### Calculated band gaps of crystals of three elements

The following entries cover 14 crystals of three elements. Their band gaps are calculated values, obtained with PBE+U in VASP. All structures used here had first been relaxed with r2SCAN. The column of mean atomic mass is fixed by the formula of each crystal and is not a computed result.

| crystal | mean atomic mass (u) | band gap (eV) |
|---|---|---|
| IrMoO5 (Amm2) | 52.60 | 0.0 |
| MgZrO3 (R3c) | 32.71 | 4.8 |
| CrAgS2 (R3m) | 56.00 | 0.9 |
| WMoO6 (Imma) | 46.97 | 0.4 |
| RbNiCl3 (P6_3/mmc) | 50.10 | 2.9 |
| SrMnO3 (P6_3/mmc) | 38.11 | 1.7 |
| Au3AsSe3 (R3c) | 128.96 | 1.1 |
| MgCo2O4 (Pmmn) | 29.45 | 2.1 |
| CaGa2Se4 (I-4) | 70.77 | 2.3 |
| V3MoO8 (Cm) | 31.40 | 0.0 |
| Na3AsSe3 (R3c) | 54.40 | 1.7 |
| LiTi3O4 (Cmmm) | 26.82 | 0.0 |
| CaCo2O4 (Pmmn) | 31.71 | 2.4 |
| BaMnO3 (P6_3/mmc) | 48.05 | 1.8 |

Within this set, knowing the band gap of a crystal says little about its mean atomic mass. Crystals that contain molybdenum, 3 in number, show a mean band gap of 0.1 eV, compared with 2.0 eV for the rest.